We calculated the formation energy, density and mean nearest-neighbour distance of 14 crystals that contain silver with WC, using GPAW 26.7.0, and collected the results in the table below. The mean atomic mass was not a result of the calculations but followed from the chemical formula.

```
crystal       structure  formation energy (eV/atom)  density (g/cm³)  mean atomic mass (u)  mean nearest-neighbour distance (Å)
ScAgS2             P3m1                     -1.2606              4.5                  54.2                               2.4800
AlAgS2              R3m                     -0.7240              4.6                  49.7                               2.3982
AlAgS2             P3m1                     -0.7416              4.6                  49.7                               2.4008
AgGaS2             P3m1                     -0.4224              5.4                  60.4                               2.4314
CdCuAgSiSe4         I-4                     -0.3345              5.6                  78.5                               2.3997
CdAgAuSiSe4         I-4                     -0.2490              6.3                  95.2                               2.4260
AgAu2PSe4         I-42m                      0.0467              7.3                 106.1                               2.4013
TiAlAg2            P4mm                     -0.1698              7.4                  72.6                               2.7851
In2CuAg           P-3m1                      0.0163              8.3                 100.3                               2.6680
NiCu2Ag           F-43m                      0.1650              9.7                  73.4                               2.5385
CuAg             P4/mmm                      0.0882             10.1                  85.7                               2.6851
CoAg          CsCl type                      0.5501             10.1                  83.4                               2.6143
NiAg             P4/mmm                      0.2796             10.2                  83.3                               2.6635
Ag3Au        Cu3Au type                     -0.0505             12.8                 130.1                               2.8789
```

In general, a higher formation energy went together with a higher density, although not in every case. One deviation concerned NiCu2Ag and Ag3Au. Although NiCu2Ag had the higher formation energy, with 0.1650 eV/atom against -0.0505 eV/atom, its density (9.7 g/cm³) was lower than that of Ag3Au (12.8 g/cm³). Calculations of this kind did not establish whether all of these crystals can be made, and some exist only on paper.